I calculated the band gaps of 15 crystals that contain indium with LAK. The program used was VASP. The results are collected in the table. Before these calculations, all structures were relaxed with PBEsol. The calculations did not produce the mean atomic mass. It was worked out from the formula.

```
crystal      structure  band gap (eV)  mean atomic mass (u)
ScAl3GaInN6         Cm          3.100                    33
AlInO3            C2/m          3.508                    38
Ga2InBN4            Cm          1.707                    40
AlGaIn2S6        P-6m2          1.272                    52
HfIn2GeO7           Cm          3.260                    54
InS               Pnnm          1.610                    73
Al2In5As6P        Imm2          1.240                    79
InAg3S2           Ibam          0.686                    84
BaAl2In2          Imm2          0.000                    84
InNiCuAg          Pmmm          0.000                    86
Sr4InAuN2         Amm2          0.000                    86
Nb3In            Pm-3n          0.000                    98
In5SbAs4           R3m          0.000                   100
In5Sn             C2/m          0.000                   115
In3Ag2Au          Fmm2          0.000                   126
```

Of the crystals in the table, 3 contain gallium. Their mean band gap is 2.026 eV. The mean band gap of all others is 0.859 eV. When the mean atomic mass is higher, the band gap is usually smaller. One exception can be seen when HfIn2GeO7 is compared with Ga2InBN4. HfIn2GeO7 has the higher mean atomic mass, 54 u against 40 u. But its band gap is larger, 3.260 eV against 1.707 eV.